# Sheets that contain sulfur, energy above the bulk and layer spacing

Calculated energy above the bulk and layer spacing for 19 sheets that contain sulfur (MACE-MPA-0+D3(BJ), MACE).

| crystal | form | energy above the bulk (J/m²) | layer spacing (Å) |
|---|---|---|---|
| GaInSeS | 4 layers | 0.326 | 8.17 |
| GaS | 3 layers | 0.328 | 7.93 |
| InS | 2 layers | 0.329 | 8.30 |
| GaInS2 | 3 layers | 0.333 | 8.14 |
| Bi4Te3S3 | 2 layers | 0.355 | 10.32 |
| HfS2 | 3 layers | 0.374 | 5.73 |
| Nb2SeS3Br4 | 2 layers | 0.376 | 6.31 |
| Sn3Se4S2 | 2 layers | 0.385 | 5.91 |
| ZrHfS4 | 4 layers | 0.408 | 5.76 |
| InSbTe2S | 2 layers | 0.455 | 9.71 |
| ZrHfSe2S2 | 2 layers | 0.457 | 5.90 |
| PtSnS4 | 2 layers | 0.492 | 5.34 |
| W4MoS10 | 2 layers | 0.496 | 6.04 |
| WMoSe2S2 | 3 layers | 0.525 | 6.27 |
| Mo4Se7S | 2 layers | 0.525 | 6.47 |
| VReTeS3 | 2 layers | 0.572 | 6.28 |
| MoSeS | 4 layers | 0.582 | 6.21 |
| Mo2SeS3 | 3 layers | 0.588 | 6.18 |
| Bi2S2O | 2 layers | 0.833 | 13.70 |

Plotted against the layer spacing, the energy above the bulk would show no clear pattern for these entries.